## Table of outward shift of the neighbours and defect formation energy for point defects in crystals that contain oxygen

The table below lists the outward shift of the neighbours and defect formation energy of 7 point defects in crystals that contain oxygen. All values were calculated with MACE-MPA-0 in MACE 0.3.16.

| crystal | crystal structure | defect | mean outward shift of neighbours (Å) | defect formation energy (eV) |
|---|---|---|---|---|
| Zn2Al3InO8 | Cm | Al vacancy (site 1 of 3), cell of 27 atoms | 0.203 | 11.2 |
| LaAgO2 | P6_3/mmc | La-on-Ag antisite, cell of 32 atoms | 0.051 | −2.8 |
| Ba2ZrHfO6 | P4/mmm | Ba vacancy, cell of 29 atoms | 0.108 | 7.8 |
| MgSc2O4 | spinel | Sc vacancy, cell of 27 atoms | 0.271 | 12.7 |
| ZrSi3O8 | Cmmm | O vacancy (next to 3 Si), cell of 23 atoms | 0.223 | 5.7 |
| Sr2LaRuO6 | R-3 | O vacancy, cell of 29 atoms | −0.051 | 3.3 |
| Ag2GeO3 | Pmmn | O vacancy (next to 1 Ge), cell of 23 atoms | −0.216 | 1.9 |

The defect formation energy ranges from −2.8 eV for the La-on-Ag antisite in LaAgO2 to 12.7 eV for the Sc vacancy in MgSc2O4. Looking down the table, one sees that the defect formation energy mostly follows the outward shift of the neighbours: crystals with a larger outward shift of the neighbours usually have a higher defect formation energy. The trend does not hold for the La-on-Ag antisite in LaAgO2 and the O vacancy in Sr2LaRuO6. Although the La-on-Ag antisite in LaAgO2 has the larger outward shift of the neighbours of the two (0.051 Å against −0.051 Å), its defect formation energy is lower than that of the O vacancy in Sr2LaRuO6 (−2.8 eV against 3.3 eV). The defects are neutral, and their energies refer to atoms exchanged with the pure elements.